The table lists the lattice parameter a, density, minimum optical phonon frequency and maximum zone-centre phonon frequency without LO shift of 8 crystals with the spinel structure. All values were calculated with SevenNet-0+D3(BJ) in SevenNet 0.13.0.

| crystal | a (Å) | density (g/cm³) | min. optical phonon at Γ (cm⁻¹) | max. phonon at Γ, no LO shift (cm⁻¹) |
|---|---|---|---|---|
| Al2HgS4 | 10.2853 | 4.674 | 71.46 | 415.58 |
| Al2CdS4 | 10.2650 | 3.618 | 94.33 | 417.64 |
| MgAl2S4 | 10.1053 | 2.659 | 119.22 | 434.90 |
| ZnAl2S4 | 9.9705 | 3.318 | 113.80 | 440.33 |
| Zn2PbO4 | 8.8959 | 7.585 | 89.79 | 569.87 |
| Sc2CdO4 | 9.0291 | 4.806 | 117.13 | 634.83 |
| ZnGa2O4 | 8.4056 | 6.013 | 114.76 | 673.40 |
| HfZn2O4 | 8.7102 | 7.503 | 104.77 | 778.33 |

No crystal in the table has a density above that of Zn2PbO4, which is 7.585 g/cm³. None has a density below that of MgAl2S4, which is 2.659 g/cm³. The table shows a tendency. The lattice parameter a mostly falls as the density grows. Al2HgS4 and MgAl2S4 form an exception. Al2HgS4 has the higher density of the two, with 4.674 g/cm³ against 2.659 g/cm³. Its lattice parameter a, however, is larger, with 10.2853 Å against 10.1053 Å. Of the crystals in the table, 4 contain sulfur. For these, the density averages 3.567 g/cm³. For the rest, it averages 6.477 g/cm³.